The table below lists the distance to the site's neighbours and change in volume per atom of 14 point defects in crystals that contain arsenic. All values were calculated with r2SCAN in VASP.

```
crystal      crystal structure                                           defect  mean distance to neighbours (Å)  change in volume (%)
TaNb3Sb2As2               Pmm2                                          16.7% W                           2.7397                 -1.12
AlGaInAs3                 P3m1                                           25% Si                           2.4488                  0.34
Al7GaSb4As4                 Cm                                           25% Sn                           2.6691                  0.12
Y4AsClO4                  P2/m                                            25% N                           2.2458                  2.94
Ta2Nb2AsP3                Pmm2                                         16.7% Si                           2.5679                  0.77
TaAs                   WC type  25% C, +1.5% biaxial strain in the (0001) plane                           2.4735                 -4.48
MgGeAs2                  I-42d                       Ag-doped, cell of 40 atoms                           2.5728                 -0.32
Ga5Sb3As2                  R3m                                         6.67% Ge                           2.6159                  1.02
Ga3In2As5                   Cm                                         16.7% Ge                           2.5221                 -0.40
AlInAs2                     Cm                       Ti-doped, cell of 24 atoms                           2.5090                 -0.90
In6As3P2N                 P3m1                                         11.1% Ge                           2.5855                 -0.09
CdPd5As                 P4/mmm                                           10% Zn                           2.8237                 -0.27
GaIn7As8                  Pmm2                       Se-doped, cell of 32 atoms                           2.6973                  1.26
KSnAs                   P6_3mc                       Bi-doped, cell of 24 atoms                           2.8035                  1.77
```

The values given here reveal no systematic dependence of the change in volume per atom on the distance to the site's neighbours. The largest distance to the site's neighbours in the table belongs to CdPd5As with 10% Zn, with 2.8237 Å. The smallest distance to the site's neighbours is that of Y4AsClO4 with 25% N, with 2.2458 Å.